Computed formation energy, net spin moment per atom and lattice parameter a for a set of crystals of space group P4/mbm that contain palladium

Values of formation energy, net spin moment per atom and lattice parameter a are given for 8 crystals of space group P4/mbm that contain palladium. They were obtained from PBE+U calculations run in VASP. Mean atomic mass: computed from the formula, independent of the calculations.

| crystal | formation energy (eV/atom) | net moment per atom (μB) | mean atomic mass (u) | a (Å) |
|---|---|---|---|---|
| Gd2Pd2Pb | −0.79 | 2.9 | 146.91 | 7.96 |
| Gd2Pd2Bi | −0.84 | 2.9 | 147.26 | 7.83 |
| Gd2Pd2Sn | −0.87 | 2.9 | 129.21 | 7.82 |
| Gd2CdPd2 | −0.75 | 3.0 | 127.95 | 7.81 |
| Gd2InPd2 | −0.81 | 0.0 | 128.43 | 7.80 |
| Gd2MgPd2 | −0.72 | 3.0 | 110.33 | 7.73 |
| Eu2Pd2Sn | −0.66 | 2.8 | 127.09 | 7.64 |
| BaGd2PdO5 | −3.02 | 1.6 | 70.92 | 6.67 |

No crystal in the table exceeds Gd2Pd2Pb in lattice parameter a (7.96 Å), and none falls below BaGd2PdO5 (6.67 Å). Crystals with a larger lattice parameter a tend to have a higher mean atomic mass. The trend does not hold for Gd2Pd2Pb relative to Gd2Pd2Bi: lattice parameter a 7.96 Å against 7.83 Å, mean atomic mass 146.91 u against 147.26 u. The crystal with the larger lattice parameter a thus has the lower mean atomic mass.